Calculated effective hole mass, density and effective electron mass of crystals that contain sulfur

The table below lists the effective hole mass, density and effective electron mass of 7 crystals that contain sulfur, calculated with MS-B86bl in VASP 6.6.1. The mean atomic mass is included for comparison. It follows from the formula and was not calculated.

| crystal | hole mass (mₑ) | mean atomic mass (u) | density (g/cm³) | electron mass (mₑ) |
|---|---|---|---|---|
| Ca3SeS2 (P-3m1) | 0.57 | 44 | 2.9 | 0.43 |
| Ga2Cu2SeS3 (C2) | 0.36 | 55 | 4.7 | 0.13 |
| LiNbS3 (R3c) | 0.84 | 39 | 3.3 | 0.81 |
| Hg3PbS4 (P-43m) | 1.48 | 117 | 6.7 | 0.52 |
| Ba3SeS2 (P-3m1) | 0.71 | 93 | 4.4 | 0.46 |
| Ga2Cu2Se3S (C2) | 0.20 | 67 | 5.2 | 0.07 |
| Sr3SeS2 (P-3m1) | 0.62 | 68 | 3.8 | 0.43 |

Where the effective electron mass is larger, the effective hole mass is mostly larger as well. LiNbS3 goes against this trend. Its effective electron mass is larger than that of Hg3PbS4, 0.81 mₑ against 0.52 mₑ. Yet its effective hole mass is smaller, 0.84 mₑ against 1.48 mₑ. Of all entries, Ga2Cu2Se3S has the smallest effective electron mass at 0.07 mₑ, and LiNbS3 the largest at 0.81 mₑ.